### A survey of Poisson's ratio, formation energy and Young's modulus in crystals that contain molybdenum

Calculations with PET-OMat-S in UPET supplied the Poisson's ratio, formation energy and Young's modulus for the 10 crystals that contain molybdenum listed here.

| crystal | structure | Poisson's ratio | formation energy (eV/atom) | Young's modulus (GPa) |
|---|---|---|---|---|
| Ta2Nb2WMoC3N3 | Cm | 0.282 | -0.5863 | 417 |
| Ta2WMo3C3N3 | P31m | 0.288 | -0.3456 | 419 |
| WMoSi2Ge2 | P4mm | 0.194 | -0.1852 | 333 |
| Co6WMo | P-6m2 | 0.270 | -0.0813 | 335 |
| TiTaMo | Imma | 0.347 | -0.0576 | 181 |
| MnAl9CdMo | P-6m2 | 0.430 | -0.0368 | 31 |
| WMo3 | P2/m | 0.299 | -0.0058 | 313 |
| AlMo3 | Cu3Au type | 0.397 | 0.0582 | 126 |
| FeMo3 | R-3m | 0.321 | 0.1604 | 197 |
| CrMoBi4 | P2 | 0.326 | 0.4278 | 58 |

Of all the entries, CrMoBi4 shows the highest formation energy and Ta2Nb2WMoC3N3 the lowest: 0.4278 eV/atom against -0.5863 eV/atom. As a rule, though not without exceptions, the Young's modulus falls as the formation energy rises.

The trend fails for FeMo3 against MnAl9CdMo: FeMo3 leads in formation energy (0.1604 eV/atom against -0.0368 eV/atom), but its Young's modulus is higher (197 GPa against 31 GPa). Separating out the 3 crystals that contain tantalum gives an average formation energy of -0.3298 eV/atom for this group and 0.0482 eV/atom for all others.

A calculation of this type cannot establish that a crystal can be made, and some of those considered here are so far known only from theory.